# Summary of effective electron mass, effective hole mass, band gap and volume per atom for crystals that contain magnesium

Below are the effective electron mass, effective hole mass, band gap and volume per atom of 12 crystals that contain magnesium. All values were calculated with PBEsol in VASP.

```
crystal      structure  electron mass (mₑ)  hole mass (mₑ)  band gap (eV)  volume per atom (Å³)
MgNb2O6           P2/c               4.092             3.1            0.6                 11.56
MgZn5Te3Se3       P3m1               0.100             0.3            0.6                 25.91
Mg4GeBr4         P-43m               0.102             0.3            0.6                 29.02
MgZn2GeO4         Ima2               0.792             2.2            1.0                 13.42
MgZn2Cd3Te6       P31m               0.090             0.2            1.1                 31.93
KMgScN2          P-4m2               0.399             1.6            1.5                 18.89
Mg4TeSe3          P3m1               0.187             0.5            1.6                 27.82
SrMgC4            Cmmm               0.491             1.3            1.7                 16.68
Mg4ZnCdTe6          Cm               0.152             0.4            1.7                 32.61
Mg4Te3Se           R3m               0.192             0.4            1.9                 31.48
Mg4TeSe3         P-43m               0.210             0.5            2.0                 27.84
Mg3BeSeS3          R3m               0.252             0.6            2.5                 21.20
```

Where the effective hole mass was larger, the volume per atom was usually smaller. Mg4ZnCdTe6 and MgZn5Te3Se3 went against this. Mg4ZnCdTe6 had the larger effective hole mass, 0.4 mₑ against 0.3 mₑ, but its volume per atom, 32.61 Å³, was larger than the 25.91 Å³ of MgZn5Te3Se3.